In this section we compare 12 crystals that contain oxygen. With SevenNet-0+D3(BJ) in SevenNet, we calculate their elastic constant C12 and Poisson's ratio, which the table lists.

```
crystal    structure  C12 (GPa)  Poisson's ratio
GaInCu2O4      P-3m1       90.9           0.4006
K2NiO2        I4/mmm       16.5           0.3003
AlGaCu2O4      P-3m1       88.4           0.3514
AlInCdO4         R3m      117.2           0.4039
MgGeO3           R32      133.5           0.2767
ZnSnO2          I4mm      103.6           0.4092
ScInO3           R3m      177.2           0.3529
LaYAlGaO6         R3      140.0           0.3208
K3NaSe2O8      P-3m1       24.4           0.2693
NbCuO3          R-3c      209.3           0.3865
HfCdO3           R3c      148.4           0.3197
TiSiO4          R-3m       84.3           0.3852
```

In this table, the elastic constant C12 and the Poisson's ratio show no clear relation. Of all the crystals here, ZnSnO2 shows the highest Poisson's ratio, at 0.4092, while K3NaSe2O8 shows the lowest Poisson's ratio, at 0.2693.